Calculated distance to the site's neighbours and change in volume per atom of point defects in crystals that contain magnesium

This table contains 12 point defects in crystals that contain magnesium. Their distance to the site's neighbours and change in volume per atom were not taken from experiment but calculated with MACE-MPA-0 in MACE.

```
crystal,crystal structure,defect,mean distance to neighbours (Å),change in volume (%)
CaMg2Bi2,P-3m1,"Sb-doped, cell of 30 atoms",3.07,-0.457
Mg3Pb4Se4S3,R3m,8.33% Sn,3.01,-0.468
MgCu4Sn,F-43m,"Li-doped, cell of 24 atoms",2.96,-0.650
Li3Mg3Hg2,P-6m2,"Cu-doped, cell of 24 atoms",2.94,-1.862
MgCdS2,R3m,"Bi-doped, cell of 28 atoms",2.80,3.112
MgAl2C2,P-3m1,"Li-doped, cell of 45 atoms",2.67,0.207
MgCu2SiS4,Pmn2_1,"Cl-doped, cell of 32 atoms",2.65,1.137
K2MgH4,I4/mmm,"Ca-doped, +3.6% biaxial strain in the (001) plane, cell of 63 atoms",2.55,-0.641
MgZn5S6,Cm,"Ga-doped, cell of 36 atoms",2.33,-0.475
MgCu2SiSe4,Pmn2_1,"S-doped, cell of 32 atoms",2.32,-1.017
Mg5Zn2O7,C2/m,20% Cu,2.16,0.629
MgZn2O3,P3m1,"Y-doped, +0.75% biaxial strain in the (0001) plane, cell of 24 atoms",2.14,2.482
```

Among the listed crystals, the change in volume per atom of Bi-doped MgCdS2 is largest and that of Cu-doped Li3Mg3Hg2 is smallest, with 3.112 % and -1.862 % respectively. No clear relation between the distance to the site's neighbours and the change in volume per atom is seen in this table.